We calculated the elastic constant C44, elastic constant C33, Young's modulus and elastic constant C11 of 18 crystals that contain gold. The method was MACE-MPA-0, and the program was MACE 0.3.16.

```
crystal	C44 (GPa)	C33 (GPa)	Young's modulus (GPa)	C11 (GPa)
NiAuSn2 (P-31m)	31.83	170.81	78.2	117
Fe2Au3 (I4/mmm)	53.16	171.87	112.6	202
Li2AuP (P6_3/mmc)	18.33	80.46	66.6	119
Rb4AuRhC4 (P-3m1)	4.81	234.55	38.4	39
GaAuTe2 (R3m)	8.89	62.64	27.8	52
MgInAu2Sn (P-6m2)	18.86	104.04	44.5	74
In4CuAu (I422)	9.11	89.91	36.4	80
Ni4Ag2Au3Sn3 (P-3m1)	18.14	116.76	48.2	178
InCu2Au2Bi (I4mm)	18.50	104.37	52.1	95
La2AgAu4Pb (R-3m)	8.44	93.29	33.4	87
LuAuO2 (P6_3/mmc)	22.13	274.71	115.2	200
CuAu3Sn4 (P-3m1)	19.60	114.81	46.9	90
Sr4Au3PtAs4 (P6_3/mmc)	27.27	77.34	84.0	133
Co2Au3 (R-3m)	39.91	217.30	110.1	217
ScAu2BiO4 (P-3m1)	18.20	236.41	74.0	122
Al2Ga2CoAu (R-3m)	35.30	123.52	89.2	142
Li4InAu2Sn (R3m)	20.44	113.94	61.8	102
Cs2AuAsI6 (P4/mmm)	5.04	14.02	21.5	50
```

Crystals with a higher Young's modulus mostly have a higher elastic constant C11 as well. There are exceptions. Ni4Ag2Au3Sn3 and NiAuSn2 are a counterexample. With 78.2 GPa against 48.2 GPa, NiAuSn2 has the higher Young's modulus. But its elastic constant C11 is lower: 117 GPa, against 178 GPa for Ni4Ag2Au3Sn3. The Young's modulus ranges from 21.5 GPa for Cs2AuAsI6 to 115.2 GPa for LuAuO2.